The table below gives the minimum direct gap, refractive index, static permittivity and minimum optical phonon frequency of 7 crystals of space group Cmc2_1, calculated with PBEsol in Quantum ESPRESSO.

| crystal | minimum direct gap (eV) | long-wavelength refractive index | static relative permittivity | min. optical phonon at Γ (cm⁻¹) |
|---|---|---|---|---|
| Na2SiO3 | 4.3 | 1.569 | 6 | 134.6 |
| Li2SiO3 | 5.6 | 1.644 | 6 | 202.8 |
| Si2N2O | 5.0 | 1.844 | 6 | 178.6 |
| NaSi2N3 | 4.3 | 2.053 | 9 | 196.3 |
| RbKS3 | 1.4 | 2.070 | 7 | 50.2 |
| LiSi2N3 | 5.5 | 2.083 | 9 | 252.7 |
| Si2SnC3 | 2.4 | 2.861 | 12 | 141.2 |

At 5.6 eV, the minimum direct gap of Li2SiO3 exceeds that of every other entry, and at 1.4 eV, the minimum direct gap of RbKS3 is below all the rest. On balance, a higher minimum optical phonon frequency goes with a larger minimum direct gap in this set. One departure from the trend involves NaSi2N3 and Si2N2O. The minimum optical phonon frequency is 196.3 cm⁻¹ for NaSi2N3 and 178.6 cm⁻¹ for Si2N2O, whereas the minimum direct gap is 4.3 eV and 5.0 eV respectively, so the minimum direct gap of NaSi2N3 is smaller despite its higher minimum optical phonon frequency.